# Point defects in crystals that contain nitrogen and their calculated change in volume per atom and density of states near the Fermi level

The change in volume per atom and density of states near the Fermi level of 11 point defects in crystals that contain nitrogen, calculated at the PBEsol level with the unnamed plane-wave code, are listed in the table.

```
crystal,crystal structure,defect,change in volume (%),DOS within 0.4 eV of the Fermi level (states/eV per atom)
Nb5C2N3,P-6m2,"Cl-doped, cell of 40 atoms",1.689,0.34
ZrTi3N4,C2/m,8.33% Pb,4.457,0.38
WN,P6_3/mmc,"Ta-doped, cell of 32 atoms",0.370,0.34
Ti3Nb2CN4,Cm,"Ta-doped, cell of 30 atoms",-0.016,0.40
AcN,wurtzite,"La-doped, cell of 36 atoms",-0.697,0.10
Ti3NbAl2N2,P3m1,"Sn-doped, cell of 32 atoms",1.892,0.43
Ti2GaN,P6_3/mmc,"Zn-doped, cell of 32 atoms",0.095,0.42
ZrHfTi2N4,Pmmm,"W-doped, cell of 32 atoms",-1.372,0.39
ZrHfN2,Pm,16.7% C,1.245,0.29
NbN,NiAs type,"Co-doped, cell of 48 atoms",-0.588,0.29
In8As5N3,I-4m2,"Sb-doped, cell of 32 atoms",1.546,0.25
```

The changes in volume per atom are not ordered in any evident manner by the densities of states near the Fermi level. The upper end of the density of states near the Fermi level range is occupied by Sn-doped Ti3NbAl2N2 (0.43 states/eV per atom) and the lower end by La-doped AcN (0.10 states/eV per atom).